### Values of density and elastic constant C12 for crystals of space group P4/mmm

We calculated density and elastic constant C12 for 11 crystals of space group P4/mmm. The method was PET-OMAD-S and the program was UPET. The results are collected in the table below.

```json
[
  {"crystal": "In2Pt8Sb", "density (g/cm³)": 17.226, "C12 (GPa)": 164},
  {"crystal": "InPt5P", "density (g/cm³)": 17.146, "C12 (GPa)": 208},
  {"crystal": "TiTaMo2", "density (g/cm³)": 11.029, "C12 (GPa)": 146},
  {"crystal": "Al2PtRh", "density (g/cm³)": 10.664, "C12 (GPa)": 223},
  {"crystal": "LuBi2IO4", "density (g/cm³)": 9.119, "C12 (GPa)": 78},
  {"crystal": "Cd2AsH", "density (g/cm³)": 7.014, "C12 (GPa)": 66},
  {"crystal": "ZnCuH2", "density (g/cm³)": 6.672, "C12 (GPa)": 133},
  {"crystal": "Sc2ZnGa", "density (g/cm³)": 5.188, "C12 (GPa)": 13},
  {"crystal": "Al5GaN6", "density (g/cm³)": 4.707, "C12 (GPa)": 20},
  {"crystal": "Mg2CdBiCl3", "density (g/cm³)": 4.490, "C12 (GPa)": 16},
  {"crystal": "SrMgSe2", "density (g/cm³)": 4.362, "C12 (GPa)": 45}
]
```

Compare the columns for elastic constant C12 and density. Where the elastic constant C12 is higher, the density is mostly higher too. The tendency does not hold everywhere. Take SrMgSe2 and Sc2ZnGa. The elastic constant C12 of SrMgSe2 is 45 GPa and that of Sc2ZnGa is 13 GPa, so SrMgSe2 has the higher elastic constant C12. Even so, the density of SrMgSe2 is lower than that of Sc2ZnGa, 4.362 g/cm³ compared with 5.188 g/cm³. The highest elastic constant C12 in this set belongs to Al2PtRh, and the lowest elastic constant C12 belongs to Sc2ZnGa. Their values are 223 GPa and 13 GPa. The 3 crystals that contain platinum have a mean elastic constant C12 of 198 GPa. For the rest, the mean is 65 GPa.